The table below lists the calculated lattice parameter a and formation energy of 12 crystals of space group P-6m2 that contain iodine, obtained with rev-vdW-DF2 in VASP.

| crystal | a (Å) | formation energy (eV/atom) |
|---|---|---|
| WBiI | 3.39 | 0.58 |
| WAsI | 3.39 | 0.32 |
| MoBiI | 3.44 | 0.28 |
| CrWP2I2 | 3.35 | 0.22 |
| MoSbI | 3.43 | 0.18 |
| VWP2I2 | 3.49 | 0.16 |
| Al2SbI | 3.95 | 0.06 |
| ZnPbBiI | 3.91 | -0.15 |
| GaInAsI | 4.07 | -0.21 |
| NbPI | 3.71 | -0.31 |
| ScInSbI | 3.75 | -0.52 |
| ScInAsI | 4.01 | -0.67 |

Broadly, crystals with a larger lattice parameter a tend to have a lower formation energy. Still, there are departures from the trend, such as Al2SbI and NbPI. Here Al2SbI has the larger lattice parameter a, at 3.95 Å against 3.71 Å, while its formation energy is higher, at 0.06 eV/atom against -0.31 eV/atom. We see a further exception when comparing GaInAsI with ScInSbI. The lattice parameter a is larger for GaInAsI than for ScInSbI (4.07 Å and 3.75 Å), whereas the formation energy of GaInAsI, -0.21 eV/atom, is higher than the -0.52 eV/atom of ScInSbI.